## The formation energy, mean nearest-neighbour distance and density of crystals of space group R-3m

The entries of the following table give the formation energy, mean nearest-neighbour distance and density of 7 crystals of space group R-3m, as computed with MACE-MPA-0 in MACE. Of the quantities in the table, the mean atomic mass is the one that follows from the formula rather than from a calculation.

```json
[
  {"crystal": "K2ZrB2O6", "formation energy (eV/atom)": -2.7534, "mean atomic mass (u)": 26.1, "mean nearest-neighbour distance (Å)": 1.7190, "density (g/cm³)": 3.16},
  {"crystal": "ZrVH4", "formation energy (eV/atom)": -0.3811, "mean atomic mass (u)": 24.4, "mean nearest-neighbour distance (Å)": 1.8959, "density (g/cm³)": 5.10},
  {"crystal": "Ba2HgB2O6", "formation energy (eV/atom)": -2.3777, "mean atomic mass (u)": 53.9, "mean nearest-neighbour distance (Å)": 1.7489, "density (g/cm³)": 6.08},
  {"crystal": "Sn2Pb3S5", "formation energy (eV/atom)": -0.4853, "mean atomic mass (u)": 101.9, "mean nearest-neighbour distance (Å)": 2.9629, "density (g/cm³)": 6.43},
  {"crystal": "DyZnPO", "formation energy (eV/atom)": -1.9686, "mean atomic mass (u)": 68.7, "mean nearest-neighbour distance (Å)": 2.3292, "density (g/cm³)": 6.80},
  {"crystal": "BiSb3", "formation energy (eV/atom)": 0.0005, "mean atomic mass (u)": 143.6, "mean nearest-neighbour distance (Å)": 2.9540, "density (g/cm³)": 7.07},
  {"crystal": "TiW3", "formation energy (eV/atom)": -0.0744, "mean atomic mass (u)": 149.8, "mean nearest-neighbour distance (Å)": 2.7383, "density (g/cm³)": 15.53}
]
```

At 0.0005 eV/atom, the formation energy of BiSb3 is highest among these crystals, and at -2.7534 eV/atom, that of K2ZrB2O6 is lowest. Sorting the crystals by formation energy reveals a general tendency for the mean nearest-neighbour distance to be larger where the formation energy is higher. The trend does not hold for every pair. For TiW3 the formation energy is -0.0744 eV/atom, higher than the -0.4853 eV/atom of Sn2Pb3S5, but the mean nearest-neighbour distance of TiW3 is 2.7383 Å, which is smaller than the 2.9629 Å found for Sn2Pb3S5. Averaged over the 3 crystals that contain oxygen, the formation energy is -2.3666 eV/atom, compared with -0.2351 eV/atom for the others.